## Calculated band gap, density, formation energy and volume per atom for crystals that contain arsenic

The table lists the band gap, density, formation energy and volume per atom of 9 crystals that contain arsenic, calculated with PBEsol in GPAW.

| crystal | structure | band gap (eV) | density (g/cm³) | formation energy (eV/atom) | volume per atom (Å³) |
|---|---|---|---|---|---|
| TaWMo2As6 | Cm | 0.00 | 9.7 | -0.296 | 17.267 |
| In4Sb3As | P-43m | 0.00 | 5.7 | -0.102 | 32.677 |
| GaIn3Sb2As2 | Cm | 0.00 | 5.6 | -0.146 | 29.681 |
| In4AsP3 | Amm2 | 0.30 | 5.0 | -0.212 | 25.938 |
| Na2Zn3GeAs4 | C222 | 0.00 | 4.8 | -0.186 | 21.366 |
| Al2In4As3P3 | Pmm2 | 0.66 | 4.6 | -0.293 | 24.839 |
| Be2SiGeAs3P | P1 | 0.53 | 4.2 | -0.217 | 18.681 |
| Al8SbAs7 | Pmm2 | 0.95 | 3.8 | -0.379 | 23.679 |
| Ca6As3Br2Cl | P31m | 1.72 | 3.0 | -1.595 | 30.298 |

Compared pair by pair, the crystal whose density is higher usually has the smaller band gap. In4AsP3 and Na2Zn3GeAs4 run counter to this tendency. The density of In4AsP3 (5.0 g/cm³) exceeds that of Na2Zn3GeAs4 (4.8 g/cm³), whereas the band gap of In4AsP3 (0.30 eV) is larger than that of Na2Zn3GeAs4 (0.00 eV).